Here are 9 crystals of three elements. For each I give the refractive index at 589 nm and refractive index at 193 nm as I calculated them at the TASK level with VASP 6.6.1. All structures had been relaxed with HSE06 first, and I used them as they were.

| crystal | refractive index at 589 nm | refractive index at 193 nm |
|---|---|---|
| BeGeP2 (I-42d) | 3.185 | 2.322 |
| MgGeP2 (I-42d) | 2.942 | 2.154 |
| Mg3BN3 (P4/mmm) | 2.072 | 2.205 |
| LaAlO3 (cubic perovskite) | 1.989 | 2.580 |
| YAlO3 (cubic perovskite) | 1.935 | 2.695 |
| Ca2GeO4 (I4/mmm) | 1.793 | 2.142 |
| Mg5HgO6 (P-6m2) | 1.648 | 1.794 |
| SiC2N4 (Pn-3m) | 1.595 | 1.921 |
| Mg5ZnO6 (P-6m2) | 1.593 | 1.727 |

As far as I can see, refractive index at 193 nm and refractive index at 589 nm tend to rise together here. One case that goes against this is YAlO3 and MgGeP2: YAlO3 has the higher refractive index at 193 nm of the two (2.695 against 2.154), yet its refractive index at 589 nm of 1.935 is lower than the 2.942 of MgGeP2. Although MgGeP2 and Ca2GeO4 are about level in refractive index at 193 nm, at 2.154 and 2.142, they are well apart in refractive index at 589 nm, at 2.942 and 1.793. For the 3 crystals that contain germanium I get a mean refractive index at 589 nm of 2.640, against 1.805 for all the others.